**Crystals that contain titanium: mean nearest-neighbour distance and minimum optical phonon frequency**

In UPET, with PET-MAD-S 1.6, the mean nearest-neighbour distance and minimum optical phonon frequency were calculated for 16 crystals that contain titanium, and the table reports the results. Mean atomic masses in the table follow directly from the formulas and are not results of the calculations.

```
crystal	structure	mean nearest-neighbour distance (Å)	mean atomic mass (u)	min. optical phonon at Γ (cm⁻¹)
TiSiN2	P4/nmm	1.88	26.0	-230
TiO2	Pbcn	1.87	26.6	127
ScTi2N3	Immm	2.13	30.5	225
ZrTi3V2N6	Pmm2	2.09	35.1	-128
TiS2	rutile	2.37	37.3	28
Ti2NbN3	P-3m1	2.13	38.4	142
Ti3S4	P6_3/m	2.43	38.8	108
Zr2TiN3	C2/m	2.21	45.4	138
ZrTiNbN3	Imm2	2.17	45.7	30
Zr3TiN4	P4/mmm	2.20	47.2	121
TiTaVSi6	P2	2.51	49.8	147
TiAl2Rh	P-6m2	2.62	51.2	121
Ti2AlRu	P3m1	2.61	55.9	107
Ti2NbWSi4	Pmm2	2.62	60.6	-63
HfTiN2	Pmmn	2.18	63.6	111
TiWGe2	P4mm	2.66	94.2	124
```

The minimum optical phonon frequency gives no clear indication of the mean atomic mass here. The highest minimum optical phonon frequency in the table belongs to ScTi2N3 (225 cm⁻¹), the lowest to TiSiN2 (−230 cm⁻¹). Of the entries, 3 contain silicon, and their mean minimum optical phonon frequency is −49 cm⁻¹, compared with 96 cm⁻¹ for the remaining crystals. In the table below, a negative frequency denotes an imaginary phonon frequency. Such a value means that the structure is not stable in this form.